## Calculated change in volume per atom, maximum gap near the Fermi level and distance to the site's neighbours of point defects in crystals that contain gallium

Calculations with r2SCAN in the unnamed code gave the change in volume per atom, maximum gap near the Fermi level and distance to the site's neighbours shown below for 11 point defects in crystals that contain gallium.

```
crystal,crystal structure,defect,change in volume (%),max. gap near the Fermi level (eV),mean distance to neighbours (Å)
AlGa2In3P6,Cm,"N-doped, cell of 36 atoms",-2.82,1.107,2.1737
Ga2O3,C2/m,"Be-doped, cell of 40 atoms",-1.67,2.547,1.6858
GaInHgTe4,I-4,"Si-doped, cell of 35 atoms",-1.01,0.957,2.5789
Ga7InAs8,Cm,"Si-doped, cell of 32 atoms",-0.27,0.733,2.4246
GaIn2As3,Imm2,"Si-doped, cell of 30 atoms",-0.26,0.330,2.4975
GaAgO2,R-3m,"Au-doped, cell of 28 atoms",0.11,1.058,2.0430
Ga3AlN4,Cm,"Fe-doped, cell of 32 atoms",0.24,1.554,1.9615
Al3Ga4Sb7,R3m,"Si-doped, cell of 42 atoms",0.47,0.250,2.6501
AlGa2InO6,R3,"Ge-doped, cell of 40 atoms",1.17,3.089,1.9928
Al2Ga3InN6,Cm,"S-doped, cell of 36 atoms",4.20,1.992,2.2630
ScGa5N6,R3,"P-doped, cell of 24 atoms",5.52,2.092,2.2532
```

Of all entries, Ge-doped AlGa2InO6 has the largest maximum gap near the Fermi level (3.089 eV). The smallest belongs to Si-doped Al3Ga4Sb7 (0.250 eV). Sorting by maximum gap near the Fermi level shows a tendency: a larger maximum gap near the Fermi level is usually paired with a smaller distance to the site's neighbours. One exception is S-doped Al2Ga3InN6 against Au-doped GaAgO2: S-doped Al2Ga3InN6 has the larger maximum gap near the Fermi level (1.992 eV against 1.058 eV), yet its distance to the site's neighbours is larger (2.2630 Å against 2.0430 Å). Mean maximum gap near the Fermi level: 2.231 eV for the 3 crystals that contain oxygen, 1.127 eV for the rest.